Results for films that contain nickel: work function and net spin moment per atom

This table gives the work function and net spin moment per atom of 12 films that contain nickel. The values are results of calculations with LDA in VASP. The geometries were not relaxed with the same method. They had been relaxed with PBE in advance.

\begin{tabular}{lrrrr}
\hline
crystal & crystal structure & film & work function (eV) & net moment per atom (μB) \\
\hline
Ni2PdPt(100) & – & 9 Å, Pd at the surface & 5.461 & 0.51 \\
NiPt(100) & – & 9 Å, Pt at the surface & 5.828 & 0.52 \\
Ni3Pd(111) & Cu3Au type & 8.4 Å & 5.432 & 0.57 \\
Ni3Pt(111) & Cu3Au type & 10.6 Å & 5.582 & 0.58 \\
MnNiGe(11-20) & P6\_3/mmc & 8.2 Å & 4.988 & 1.04 \\
Fe5Ni7Ru2(001) & – & 9 Å, Ru at the surface & 4.837 & 1.27 \\
Fe4Ni3Ru2(10-10) & – & 10 Å, Ru at the surface & 5.115 & 1.35 \\
FeNi(001) & – & 9 Å, Fe at the surface & 4.626 & 1.67 \\
Fe2Ni(10-10) & – & 10 Å, Fe at the surface & 4.552 & 1.97 \\
MnFe2CoNi2(001) & P2/m & 6.1 Å & 5.060 & 1.99 \\
Fe3CoNi(0001) & – & 8 Å, Ni at the surface & 4.732 & 2.07 \\
Mn2Fe4Ni3(10-10) & – & 10 Å, Mn at the surface & 4.222 & 2.17 \\
\hline
\end{tabular}

The net spin moment per atom and the work function tend to move in opposite directions. Where the net spin moment per atom is larger, the work function is mostly smaller. Fe4Ni3Ru2(10-10) is an exception. Its net spin moment per atom is larger than that of MnNiGe(11-20) (1.35 μB against 1.04 μB). Yet its work function, 5.115 eV, is larger than that of MnNiGe(11-20), 4.988 eV. Among these crystals, the net spin moment per atom of Mn2Fe4Ni3(10-10) is largest, namely 2.17 μB. That of Ni2PdPt(100) is smallest, namely 0.51 μB.